Below, the lattice parameter c and formation energy of 10 crystals of space group R3m that contain nitrogen are shown. These values were obtained from PBE+D3 calculations in GPAW. The mean atomic mass is not a result of the calculations. It follows from the formula.

```
crystal    c (Å)  formation energy (eV/atom)  mean atomic mass (u)
ZnSiN2   15.6023                       -0.51                 30.37
ZnGeN2   15.9129                       -0.07                 41.51
AlBPN    15.9253                       -0.79                 20.69
MgSiN2   15.9294                       -0.88                 20.10
GaBPN    16.0705                       -0.46                 31.38
MgGeN2   16.2859                       -0.44                 31.24
ZnSnN2   16.5263                        0.08                 53.03
MgSnN2   16.8895                       -0.31                 42.76
InBPN    16.9503                       -0.21                 42.65
CdSiN2   17.2181                       -0.13                 42.13
```

- The lattice parameter c ranges from 15.6023 Å for ZnSiN2 to 17.2181 Å for CdSiN2.
- On the whole, the mean atomic mass is higher in crystals whose lattice parameter c is larger. The trend is not without exceptions.
- Against this tendency, the mean atomic mass of CdSiN2 (42.13 u) is lower than that of ZnSnN2 (53.03 u), although CdSiN2 has a larger lattice parameter c (17.2181 Å against 16.5263 Å).
- Consider ZnSiN2 15.6023 Å, ZnGeN2 15.9129 Å, ZnSnN2 16.5263 Å. One element is replaced by the next one down its group. The lattice parameter c rises every time.

These results do not establish that all of the crystals can be made. Some exist only on paper.